## Density, formation energy and volume per atom computed for crystals that contain oxygen

Calculations with r2SCAN in VASP give the density, formation energy and volume per atom of the 16 crystals that contain oxygen shown in the table. The mean atomic mass follows from the formula alone and is not computed.

| crystal | structure | density (g/cm³) | formation energy (eV/atom) | volume per atom (Å³) | mean atomic mass (u) |
|---|---|---|---|---|---|
| Ta2PtO6 | P4_2/mnm | 10.002 | -2.29 | 12.05 | 72.6 |
| Ta2O5 | Pmm2 | 8.409 | -3.07 | 12.47 | 63.1 |
| AuO2 | Fd-3m | 7.799 | 0.31 | 16.25 | 76.3 |
| AlBiO3 | P-3m1 | 7.596 | -1.79 | 12.41 | 56.8 |
| TaCrO4 | I4_1md | 7.527 | -2.84 | 10.92 | 49.5 |
| Sc2SnPbO6 | R3 | 6.468 | -2.68 | 13.14 | 51.2 |
| LaAl2SbO6 | P4/mmm | 6.451 | -2.86 | 10.57 | 41.1 |
| SrRuO3 | P6_3/mmc | 6.337 | -2.02 | 12.40 | 47.3 |
| SrSnO3 | Imma | 6.334 | -2.55 | 13.34 | 50.9 |
| SrLaZr2O6 | I-42m | 5.998 | -3.55 | 13.98 | 50.5 |
| NaLaSi2O6 | P4/mmm | 5.468 | -2.98 | 9.54 | 31.4 |
| LaScAl2O6 | Imm2 | 5.398 | -3.57 | 10.27 | 33.4 |
| BaZnSO | Cmcm | 5.329 | -2.07 | 19.53 | 62.7 |
| InP2BrO4 | P4/mmm | 5.082 | -1.04 | 13.10 | 40.1 |
| Al2Ag2SO3 | C2 | 4.991 | -1.85 | 14.55 | 43.7 |
| RbClO3 | R3m | 3.277 | -0.84 | 17.12 | 33.8 |

The highest density in the table belongs to Ta2PtO6, with 10.002 g/cm³. The lowest belongs to RbClO3, with 3.277 g/cm³. The density and the mean atomic mass tend to rise together: where the density is higher, the mean atomic mass is usually higher too. Compare LaAl2SbO6 and BaZnSO: the density is 6.451 g/cm³ for LaAl2SbO6 and 5.329 g/cm³ for BaZnSO, so LaAl2SbO6 has the higher density. Its mean atomic mass, however, is lower: 41.1 u against 62.7 u. BaZnSO is less dense than LaAl2SbO6 even though its atoms are heavier. The reason is the volume per atom, 19.53 Å³ for BaZnSO and 10.57 Å³ for LaAl2SbO6. Since density is mass over volume per atom, the larger volume decides the comparison. Likewise, NaLaSi2O6 has a higher density than Al2Ag2SO3, 5.468 g/cm³ against 4.991 g/cm³, while the mean atomic mass of NaLaSi2O6 is lower than that of Al2Ag2SO3, 31.4 u against 43.7 u. Why is Al2Ag2SO3 less dense than NaLaSi2O6 despite its heavier atoms? Its atoms take up more room (14.55 Å³ against 9.54 Å³), and density is mean atomic mass over volume per atom. LaScAl2O6 and BaZnSO have nearly the same density, 5.398 g/cm³ and 5.329 g/cm³, but clearly different mean atomic masses: 33.4 u and 62.7 u.

These results say nothing about whether each crystal can be made, and some of the crystals are known only from calculations.